**Results for crystals of space group R3: Debye temperatures**

Below, the Debye temperatures are listed for 15 crystals of space group R3. These values were obtained from calculations with PBEsol in the unnamed plane-wave code. The mean atomic mass is not a result of the calculations but follows directly from the formula.

```
crystal,elastic Debye temperature (K),mean atomic mass (u)
ScAl3O6,864.7,22
Li7BiO6,534.9,25
Sc3AlO6,723.9,26
YAl3O6,747.7,27
Ni3SO6,580.7,30
Zn4Si3GeO12,771.3,31
Sc3InO6,582.2,35
TiZn2GeO6,626.6,35
YScGa2O6,544.8,37
CaMgSn2O6,501.3,40
AlGa2InS6,360.9,47
Y3InO6,450.3,48
AlIn3S6,315.8,56
PbSb2O6,267.6,61
TaWMoN3,589.0,84
```

The Debye temperature is highest for ScAl3O6 (864.7 K) and lowest for PbSb2O6 (267.6 K). The Debye temperature and the mean atomic mass broadly run in opposite directions: the crystals with a higher Debye temperature mostly have a lower mean atomic mass. An exception is seen with TiZn2GeO6 and Li7BiO6: TiZn2GeO6 has the higher Debye temperature (626.6 K against 534.9 K), yet its mean atomic mass (35 u) is higher than that of Li7BiO6 (25 u). A further exception is found for TaWMoN3 and CaMgSn2O6: TaWMoN3 has the higher Debye temperature (589.0 K against 501.3 K), yet its mean atomic mass is higher than that of CaMgSn2O6 (84 u against 40 u). A clear difference in mean atomic mass (30 u against 84 u) is found between Ni3SO6 and TaWMoN3, even though their Debye temperatures (580.7 K and 589.0 K) are close.